Below are the band gap, mean nearest-neighbour distance and density of 8 crystals that contain oxygen. All values come from calculations with SCAN in VASP 6.6.1.

```json
[
  {"crystal": "HfWO5", "structure": "Pm", "band gap (eV)": 1.84, "mean nearest-neighbour distance (Å)": 1.879, "density (g/cm³)": 8.299},
  {"crystal": "SnO2", "structure": "Pa-3", "band gap (eV)": 1.50, "mean nearest-neighbour distance (Å)": 2.084, "density (g/cm³)": 7.532},
  {"crystal": "Pb2SO5", "structure": "C2/m", "band gap (eV)": 3.40, "mean nearest-neighbour distance (Å)": 1.783, "density (g/cm³)": 7.153},
  {"crystal": "NbO2", "structure": "Pa-3", "band gap (eV)": 0.00, "mean nearest-neighbour distance (Å)": 2.062, "density (g/cm³)": 6.451},
  {"crystal": "Cs2O", "structure": "Pnma", "band gap (eV)": 2.26, "mean nearest-neighbour distance (Å)": 2.735, "density (g/cm³)": 5.131},
  {"crystal": "Ca2ScTaO6", "structure": "Pmm2", "band gap (eV)": 3.37, "mean nearest-neighbour distance (Å)": 2.022, "density (g/cm³)": 5.090},
  {"crystal": "Mg4HfSiO8", "structure": "F-43m", "band gap (eV)": 5.18, "mean nearest-neighbour distance (Å)": 1.860, "density (g/cm³)": 4.962},
  {"crystal": "ScNbO4", "structure": "Cmmm", "band gap (eV)": 2.55, "mean nearest-neighbour distance (Å)": 1.993, "density (g/cm³)": 4.724}
]
```

As a tendency, a larger mean nearest-neighbour distance goes with a smaller band gap. A few crystals may depart from it. Compare Cs2O with NbO2: the mean nearest-neighbour distance is larger for Cs2O (2.735 Å) than for NbO2 (2.062 Å), while the band gap of Cs2O (2.26 eV) is larger than that of NbO2 (0.00 eV). This is an exception to the tendency. The comparison of Ca2ScTaO6 with HfWO5 shows the same kind of departure. Although Ca2ScTaO6 has a larger mean nearest-neighbour distance than HfWO5 (2.022 Å versus 1.879 Å), its band gap is larger, 3.37 eV as opposed to 1.84 eV. Although HfWO5 and Mg4HfSiO8 are nearly equal in mean nearest-neighbour distance, 1.879 Å against 1.860 Å, they differ clearly in band gap, 1.84 eV against 5.18 eV.